We calculated the elastic constant C44, formation energy, elastic constant C33 and mean nearest-neighbour distance of 13 crystals that contain lutetium. The method was PET-MAD-S 1.6, and the program was UPET.

| crystal | C44 (GPa) | formation energy (eV/atom) | C33 (GPa) | mean nearest-neighbour distance (Å) |
|---|---|---|---|---|
| NaLuSeS (I4_1md) | 32.36 | -1.973 | 85.9 | 2.717 |
| LuYP4C4 (P4/m) | 31.51 | 0.229 | 142.5 | 1.908 |
| LuCuPF (R3m) | 44.34 | -1.891 | 156.3 | 2.269 |
| LuCuHgAs2 (P3m1) | 22.51 | -0.548 | 98.1 | 2.608 |
| Lu2ScTl9 (P-3m1) | 9.42 | -0.183 | 76.3 | 3.280 |
| LuMgCuAs2 (P3m1) | 41.16 | -0.923 | 91.1 | 2.580 |
| LuYAl4C4 (P4/m) | 9.04 | 0.075 | 106.4 | 2.081 |
| LuScInN3 (I4mm) | 137.19 | -1.418 | 322.0 | 2.268 |
| LuIn2Si (P4/mmm) | 27.95 | -0.298 | 94.9 | 2.998 |
| LuCdCuAs2 (P3m1) | 11.57 | -0.706 | 108.7 | 2.599 |
| BaLu2Hf (P-6m2) | 2.98 | 0.233 | 80.2 | 3.268 |
| CsLuF4 (R-3m) | 28.84 | -3.915 | 112.0 | 2.316 |
| LuPdGe (P6_3mc) | 50.30 | -0.962 | 112.4 | 2.665 |

In this table, the elastic constant C44 mostly falls as the formation energy rises. A few crystals may depart from this. The trend does not hold for LuYP4C4 and LuCdCuAs2. LuYP4C4 has a higher formation energy than LuCdCuAs2 (0.229 eV/atom and -0.706 eV/atom). Its elastic constant C44 of 31.51 GPa is still higher than the 11.57 GPa of LuCdCuAs2. Of all crystals listed, LuScInN3 has the highest elastic constant C44 (137.19 GPa). BaLu2Hf has the lowest elastic constant C44 (2.98 GPa).